I calculated the birefringence, refractive index and transverse speed of sound of 16 crystals of space group P-3m1 with PBEsol in VASP and list the results in the table below. Calculations of this type leave open whether each crystal can be made. Several of them are known only on paper.

```
crystal     birefringence, extraordinary less ordinary index  long-wavelength refractive index  transverse speed of sound (km/s)
Cs3BrCl2                                                0.00                              1.60                             1.515
Hf2CN4                                                  0.39                              2.56                             1.994
Al2InF9                                                 0.01                              1.41                             3.990
Cs3Br2Cl                                                0.00                              1.76                             1.460
Sr2CaO3                                                 0.00                              1.97                             3.720
SrCaO2                                                  0.00                              1.97                             3.921
ScAlCu2O4                                              −0.25                              2.43                             3.415
Al2GaF9                                                 0.00                              1.41                             4.620
La2S3                                                  −0.02                              2.70                             2.115
La2SeO2                                                 0.02                              2.40                             2.819
YBiO3                                                  −0.07                              2.47                             2.227
Mg3ZnGe2O8                                              0.01                              1.86                             3.283
Th2ZrO6                                                −0.01                              2.29                             3.251
Cs2RbI3                                                 0.00                              1.86                             1.294
AlGaCu2O4                                              −0.32                              2.41                             3.506
Sc2InN3                                                −0.06                              3.09                             4.611
```

At the upper end of the transverse speed of sound values lies Al2GaF9 with 4.620 km/s. At the lower end lies Cs2RbI3 with 1.294 km/s. No consistent trend links the birefringence to the transverse speed of sound among these crystals. Among the crystals, 3 contain caesium. Their mean transverse speed of sound is 1.423 km/s, compared with 3.344 km/s for the others.